Calculations with PBE+D4 in VASP 6.6.1 yield the density and mean nearest-neighbour distance of 9 crystals that contain antimony, which the table collects.

| crystal | density (g/cm³) | mean nearest-neighbour distance (Å) |
|---|---|---|
| Ga2In2SbP3 (Amm2) | 4.883 | 2.46 |
| GaAlSb2 (P-4m2) | 4.895 | 2.66 |
| Mg3Cd3Sb4 (P-42m) | 5.054 | 2.87 |
| Na2Sr6BiSbO12 (R-3) | 5.461 | 2.22 |
| GaSb (wurtzite) | 5.575 | 2.64 |
| GaSb (zinc blende) | 5.576 | 2.65 |
| Sb2Te2Se (R3m) | 6.485 | 2.97 |
| Sb2Te3 (Pnma) | 6.584 | 2.91 |
| Sb6Te5Se (P3m1) | 6.611 | 3.00 |

No crystal here exceeds Sb6Te5Se in mean nearest-neighbour distance, and none falls below Na2Sr6BiSbO12. A higher density is, for the most part, accompanied by a larger mean nearest-neighbour distance. Na2Sr6BiSbO12 and GaAlSb2 depart from this pattern. The density is higher for Na2Sr6BiSbO12 (5.461 g/cm³) than for GaAlSb2 (4.895 g/cm³), yet the mean nearest-neighbour distance of Na2Sr6BiSbO12, at 2.22 Å, is smaller than the 2.66 Å found for GaAlSb2.